For 10 crystals that contain germanium, the minimum direct gap and formation energy below were calculated with PBEsol in Quantum ESPRESSO. The formula alone fixes the mean atomic mass, so it is not a result of the calculations.

```
crystal               minimum direct gap (eV)  mean atomic mass (u)  formation energy (eV/atom)
Cs4HfGeCl12 (R-3m)                      2.562                  67.1                      -1.814
Ge3P2N2 (P2_1/m)                        0.883                  44.0                       0.147
CaGaGeH (P3m1)                          0.826                  45.9                      -0.491
Ta2GeSnO8 (P-4m2)                       0.596                  56.8                      -2.121
GePbO4 (Pmn2_1)                         0.315                  57.3                      -1.244
Ag2HgGeS4 (I-4)                         0.306                  77.2                      -0.239
Si3Ge5 (Pm)                             0.300                  55.9                       0.020
Ge4SnTe4Se (Cm)                         0.287                  99.9                      -0.153
Ge4SnTe2Se3 (R3m)                       0.287                  90.1                      -0.211
Tl2Ge2Br3Cl3 (P-4m2)                    0.221                  90.0                      -0.831
```

As a tendency, the minimum direct gap is smaller where the mean atomic mass is higher. Cs4HfGeCl12 breaks this tendency: its mean atomic mass is higher than that of Si3Ge5 (67.1 u against 55.9 u), yet its minimum direct gap is larger (2.562 eV against 0.300 eV). Of these, Cs4HfGeCl12 has the largest minimum direct gap (2.562 eV) and Tl2Ge2Br3Cl3 the smallest minimum direct gap (0.221 eV).